The minimum direct gap and density of 19 crystals that contain cadmium were computed in VASP 6.6.1 at the r2SCAN level and are listed here.

\begin{tabular}{lrr}
\hline
crystal & minimum direct gap (eV) & density (g/cm³) \\
\hline
MgZn4CdO6 (Cm) & 1.11 & 5.453 \\
CdF2 (P6\_222) & 4.43 & 2.584 \\
MgIn4CdTe8 (F-43m) & 0.54 & 5.758 \\
Cd4Hg2Se3S3 (P3m1) & 0.37 & 5.970 \\
LiInCd2Se4 (I-42m) & 1.64 & 4.979 \\
BeCd2SeS2 (Imm2) & 2.06 & 4.684 \\
KCdHCO3 (P-6m2) & 1.97 & 3.772 \\
Cd2SnO4 (spinel) & 0.76 & 6.912 \\
Cd3HgTe3S (Pm) & 0.24 & 6.025 \\
HgCdTe2 (P-4m2) & 0.26 & 6.661 \\
Cd5PbSe3S3 (P3m1) & 1.34 & 5.314 \\
Mg3Zn3Cd2S8 (Cmm2) & 2.75 & 3.531 \\
CdPb2SeS2 (I4/mmm) & 1.28 & 7.253 \\
CdSiO3 (C2/m) & 2.34 & 5.837 \\
ZnCdSe2 (R3m) & 1.19 & 5.418 \\
CdPb3S4 (Pmmm) & 0.51 & 7.136 \\
Mg2CdGe3O6 (Cm) & 1.73 & 4.611 \\
Mg2ZnCdSe4 (Cm) & 2.00 & 4.345 \\
Cd2PbO4 (Pbam) & 0.35 & 8.694 \\
\hline
\end{tabular}

In most pairs, the crystal with the higher density has the smaller minimum direct gap. Compare CdPb2SeS2 with Cd4Hg2Se3S3: the density is 7.253 g/cm³ against 5.970 g/cm³, while the minimum direct gap is 1.28 eV against 0.37 eV, so CdPb2SeS2 has the larger minimum direct gap despite the higher density.